**Computed mean nearest-neighbour distances across crystals that contain indium**

Calculations with PBE, carried out in VASP 6.6.1, give the mean nearest-neighbour distances of the 11 crystals that contain indium listed below. The mean atomic mass in the table is not a result of the calculations but follows from the formula.

\begin{tabular}{lrr}
\hline
crystal & mean atomic mass (u) & mean nearest-neighbour distance (Å) \\
\hline
TiIn (P4/mmm) & 81 & 3.00 \\
InAu9SnSb (P4mm) & 177 & 2.98 \\
Li2InAg (F-43m) & 59 & 2.86 \\
In5Sb3P2 (I-4m2) & 100 & 2.72 \\
Al3InSbAs2P (Amm2) & 62 & 2.52 \\
AlGa2In3As4P2 (C222) & 73 & 2.50 \\
AlInCo2Cu2 (P-6m2) & 64 & 2.44 \\
In3AsPN (P3m1) & 77 & 2.40 \\
Na5In3O4 (I4/mmm) & 44 & 2.29 \\
NaInO2 (P4mm) & 42 & 2.20 \\
Al3In5N8 (P3m1) & 48 & 2.02 \\
\hline
\end{tabular}

Of all the entries, TiIn reaches the largest mean nearest-neighbour distance and Al3In5N8 the smallest mean nearest-neighbour distance, at 3.00 Å and 2.02 Å respectively. In most cases, a crystal with a higher mean atomic mass also has a larger mean nearest-neighbour distance. An exception to the tendency is found in In3AsPN and Li2InAg, where the mean atomic mass is higher for In3AsPN (77 u versus 59 u) while the mean nearest-neighbour distance of In3AsPN is smaller (2.40 Å versus 2.86 Å).